The table below lists the maximum zone-centre phonon frequency without LO shift, volume per atom and minimum optical phonon frequency of 8 crystals of space group P6_3/mmc, all of which were calculated with PET-MAD-S 1.6 in UPET.

| crystal | max. phonon at Γ, no LO shift (cm⁻¹) | volume per atom (Å³) | min. optical phonon at Γ (cm⁻¹) |
|---|---|---|---|
| Ti2SiN | 560 | 12.40 | 123 |
| Hf2S | 312 | 19.42 | 73 |
| Ti2SnC | 567 | 14.97 | 60 |
| CaIn2P2 | 287 | 24.90 | 37 |
| SrIn2P2 | 283 | 26.42 | 35 |
| BaIn2P2 | 270 | 28.09 | 32 |
| Li2MgCd | 375 | 21.04 | -32 |
| Pd2Pb | 253 | 18.98 | -64 |

Of all the crystals in the table, Ti2SnC has the highest maximum zone-centre phonon frequency without LO shift at 567 cm⁻¹, while Pd2Pb has the lowest maximum zone-centre phonon frequency without LO shift at 253 cm⁻¹. The maximum zone-centre phonon frequency without LO shift and the minimum optical phonon frequency appear to be linked, since a higher maximum zone-centre phonon frequency without LO shift generally comes with a higher minimum optical phonon frequency in this set. Li2MgCd does not follow this trend, however: its maximum zone-centre phonon frequency without LO shift is higher than that of CaIn2P2 (375 cm⁻¹ against 287 cm⁻¹), yet its minimum optical phonon frequency, -32 cm⁻¹, is lower than the 37 cm⁻¹ of CaIn2P2. The mean maximum zone-centre phonon frequency without LO shift of the other crystals is 413 cm⁻¹, while the 3 that contain indium reach a mean of 280 cm⁻¹. One thing to keep in mind when reading the table is that negative frequencies are really imaginary ones, so a structure that has them is not stable as it stands.